# Crystals that contain indium: formation energy, mean nearest-neighbour distance, shear modulus and longitudinal speed of sound

Each row gives formation energy, mean nearest-neighbour distance, shear modulus and longitudinal speed of sound for one of 17 crystals that contain indium. The values come from PBE calculations in the unnamed plane-wave code.

| crystal | structure | formation energy (eV/atom) | mean nearest-neighbour distance (Å) | shear modulus (GPa) | longitudinal speed of sound (km/s) |
|---|---|---|---|---|---|
| Sc3InO6 | R3 | -2.999 | 2.082 | 73.85 | 7.532 |
| Y2Sc3In3N8 | Pmm2 | -0.957 | 2.305 | 104.14 | 7.065 |
| Ga3InN4 | P-43m | -0.255 | 2.007 | 84.74 | 6.601 |
| InAsO4 | Cmmm | -1.210 | 1.905 | 72.08 | 6.508 |
| AlIn2N3 | Cmc2_1 | -0.326 | 2.039 | 67.80 | 6.275 |
| Sc2InCuO4 | P-6m2 | -2.402 | 2.039 | 53.34 | 6.214 |
| ScIn3O6 | R3 | -2.008 | 2.124 | 63.06 | 6.203 |
| In4PN3 | P-43m | 0.157 | 2.262 | 41.44 | 5.051 |
| Al3In3SbAs2P3 | Pm | -0.329 | 2.502 | 32.18 | 4.887 |
| In2AsO5 | P-1 | -1.366 | 1.888 | 38.96 | 4.686 |
| Al2In4SbAs3P2 | P1 | -0.285 | 2.515 | 29.18 | 4.481 |
| In3AsN2 | I-4m2 | 0.164 | 2.295 | 27.67 | 4.445 |
| In4SbAsP2 | Amm2 | -0.174 | 2.641 | 25.26 | 4.057 |
| AlInPt5 | P4/mmm | -0.469 | 2.615 | 55.90 | 4.002 |
| GaInSb2 | R3m | -0.122 | 2.741 | 22.49 | 3.612 |
| Sr4In2PN | Amm2 | -0.567 | 2.859 | 14.45 | 3.311 |
| InAg7O4 | C2/m | -0.152 | 2.111 | 3.49 | 2.977 |

Y2Sc3In3N8 has the highest shear modulus in the table, at 104.14 GPa. InAg7O4 has the lowest, at 3.49 GPa. Crystals with a higher longitudinal speed of sound mostly have a higher shear modulus as well. An exception: Al3In3SbAs2P3 has a higher longitudinal speed of sound than AlInPt5 (4.887 km/s against 4.002 km/s), yet its shear modulus of 32.18 GPa is lower than the 55.90 GPa of AlInPt5. Splitting the table, the 4 crystals that contain scandium average 73.60 GPa in shear modulus. The others average 39.66 GPa.